Results for crystals that contain niobium: effective hole mass and band gap

For 6 crystals that contain niobium, the table gives the effective hole mass and band gap as calculated with WC in Quantum ESPRESSO. Before these calculations, the structures were relaxed with PBE. Only the mean atomic mass comes from the formula. It is not an outcome of the calculations.

```
crystal             hole mass (mₑ)  mean atomic mass (u)  band gap (eV)
NaLiNb2O6 (R3)               2.845                 31.17          3.217
ScNbO4 (P-4m2)               1.416                 33.64          1.861
NbAsO4 (Cmcm)                0.459                 38.64          1.393
SrCaZr2Nb4O16 (C2)           1.874                 39.07          3.139
YNbO4 (P-4m2)                1.442                 40.97          1.646
LuNbO4 (P-4m2)               1.496                 55.31          1.739
```

The largest effective hole mass in the table belongs to NaLiNb2O6, the smallest effective hole mass to NbAsO4. In most cases, where the effective hole mass is larger, the band gap is larger too. The tendency does not hold for YNbO4 and ScNbO4. Although YNbO4 has a larger effective hole mass (1.442 mₑ, compared with 1.416 mₑ), its band gap is smaller: 1.646 eV against 1.861 eV. As a rule, WC underestimates band gaps relative to measurement.